# Calculated volume per atom and density of crystals that contain caesium

This table holds calculated volume per atom and density for 10 crystals that contain caesium. The calculations used PET-OMat-S and were run in UPET. The mean atomic mass comes straight from the formula. It is not an output of the calculations.

| crystal | structure | volume per atom (Å³) | mean atomic mass (u) | density (g/cm³) |
|---|---|---|---|---|
| CsGa3 | I-4m2 | 27.2 | 86 | 5.2 |
| Cs2InAuI6 | P4/mmm | 43.2 | 134 | 5.2 |
| Cs2AlAuI6 | P4/mmm | 41.2 | 125 | 5.0 |
| CsNbO3 | P4mm | 18.9 | 55 | 4.8 |
| CsBr | CsCl type | 42.4 | 106 | 4.2 |
| CsRbSn4Br5Cl5 | P1 | 35.2 | 79 | 3.7 |
| CsCu2Cl3 | Cmcm | 27.8 | 61 | 3.6 |
| CsCaBr3 | P6_3/mmc | 40.1 | 83 | 3.4 |
| CsKTaCl6 | F-43m | 31.3 | 63 | 3.3 |
| CsGeCl3 | R3m | 34.1 | 62 | 3.0 |

Which crystal has the largest volume per atom? It is Cs2InAuI6, at 43.2 Å³. The smallest belongs to CsNbO3, at 18.9 Å³. A rough rule holds in this set. A larger volume per atom tends to come with a higher mean atomic mass. Treat it as a tendency only.

Not every pair follows the trend. For CsGeCl3 the volume per atom is 34.1 Å³ and the mean atomic mass is 62 u. For CsGa3 they are 27.2 Å³ and 86 u. So CsGeCl3 has the larger volume per atom, but its mean atomic mass is lower. In this table, 3 crystals contain bromine. Their mean volume per atom is 39.2 Å³. The remaining crystals average 32.0 Å³.